### Computed formation energy, elastic constant C33, elastic constant C13 and elastic constant C12 for a set of crystals of space group I4/mmm

Below are 10 crystals of space group I4/mmm. For each one, MACE calculations at the MACE-MPA-0 level give the formation energy, elastic constant C33, elastic constant C13 and elastic constant C12 shown.

| crystal | formation energy (eV/atom) | C33 (GPa) | C13 (GPa) | C12 (GPa) |
|---|---|---|---|---|
| Ni3Cu4 | 0.010 | 210 | 133 | 56.84 |
| MgCd2N2 | 0.342 | 168 | 56 | 76.68 |
| MnCo5Ni2 | 0.004 | 253 | 141 | 76.55 |
| Ce2CuS4 | -1.398 | 126 | 40 | 28.67 |
| Bi2TeO2 | -1.039 | 111 | 60 | 79.32 |
| SrMnSn2 | -0.187 | 38 | 28 | 20.84 |
| ZrTa2N3 | -1.219 | 462 | 233 | 346.93 |
| TiMn4Al8 | -0.309 | 178 | 44 | 28.95 |
| Zr3RuN4 | -1.232 | 390 | 149 | 150.44 |
| NaYBi | -0.563 | 78 | 11 | 32.22 |

Knowing the formation energy of a crystal here tells you little about its elastic constant C12. The 3 crystals that contain manganese have a mean formation energy of -0.164 eV/atom. The others average -0.728 eV/atom.